Calculated values only: mean nearest-neighbour distance and net spin moment per atom of 14 crystals of three elements, obtained with VASP at the PBE level. Mean atomic masses come from the formulas, not from the calculations.

```
crystal           structure  mean nearest-neighbour distance (Å)  net moment per atom (μB)  mean atomic mass (u)
MgMnSe2               P-3m1                                2.738                      1.25                 59.30
Ti6CoCu               P-6m2                                2.686                      0.03                 51.21
Zn5FeTe6               P3m1                                2.661                      0.31                 95.70
Fe3Ni3Pt2             P-4m2                                2.594                      1.42                 91.72
Sc2GaFe3           P6_3/mmc                                2.584                      0.63                 54.53
GdAgS2                  R3m                                2.581                      1.75                 82.31
Mn3SeS2               I-4m2                                2.466                      2.48                 51.32
CoRhAs                 Pnma                                2.360                      0.14                 78.92
EuTiO3     cubic perovskite                                2.127                      1.37                 49.56
YMn2O4                 R-3m                                2.076                      1.29                 37.54
Y2CoO4               I4/mmm                                2.039                      0.21                 42.96
TaVO4                 P-4m2                                1.994                      0.33                 49.31
SmB5P                  P4mm                                1.864                      0.84                 33.63
TiFeO3                  R3m                                1.841                      0.00                 30.34
```

Crystals with a higher mean atomic mass mostly have a larger mean nearest-neighbour distance as well, though not in every case. Compare GdAgS2 with Ti6CoCu. The mean atomic mass of GdAgS2 is 82.31 u, that of Ti6CoCu 51.21 u, and yet the mean nearest-neighbour distance of GdAgS2 (2.581 Å) is smaller than that of Ti6CoCu (2.686 Å). Fe3Ni3Pt2 is a further exception: its mean atomic mass of 91.72 u is higher than the 59.30 u of MgMnSe2, yet its mean nearest-neighbour distance, 2.594 Å, is smaller than that of MgMnSe2 (2.738 Å). Of all entries, MgMnSe2 has the largest mean nearest-neighbour distance (2.738 Å) and TiFeO3 the smallest (1.841 Å).